### Calculated longitudinal speed of sound and Debye temperature of crystals of space group P-3m1

The table below lists the longitudinal speed of sound and Debye temperature of 12 crystals of space group P-3m1, as calculated with SevenNet-0 in SevenNet 0.13.0. The mean atomic mass is included for reference. It is fixed by the formula and does not come from the calculations.

```
crystal,mean atomic mass (u),longitudinal speed of sound (km/s),elastic Debye temperature (K)
Na2CrCoO4,27.6,5.59,448.59
Ti6C5N,30.1,9.83,850.78
Sc3C2Cl,32.4,7.44,571.59
Ti5NbN6,34.7,8.71,711.84
Ni2IrSi6,53.1,5.26,166.05
ZrMo3N4,54.4,7.60,560.12
Ba3Nb2SnO9,57.4,5.72,441.42
Hf2CN4,60.7,4.97,288.70
BaSr2Hf3O9,66.1,6.18,478.44
TaNbC2,74.5,6.34,507.00
AlAu2PbO4,86.5,4.17,231.40
NiPdSn2,100.6,3.88,178.53
```

Of the crystals listed, Ti6C5N has the highest longitudinal speed of sound (9.83 km/s), while NiPdSn2 has the lowest longitudinal speed of sound (3.88 km/s). The Debye temperature and the longitudinal speed of sound are seen to rise together in most cases, so that crystals with a higher Debye temperature tend to show a higher longitudinal speed of sound. An exception to this is found in AlAu2PbO4 and Ni2IrSi6. The Debye temperature of AlAu2PbO4 is higher (231.40 K against 166.05 K), yet its longitudinal speed of sound is lower, at 4.17 km/s compared with 5.26 km/s. The table may be divided into the 4 crystals that contain nitrogen and the others. The mean longitudinal speed of sound is 7.78 km/s in the first group and 5.57 km/s in the second.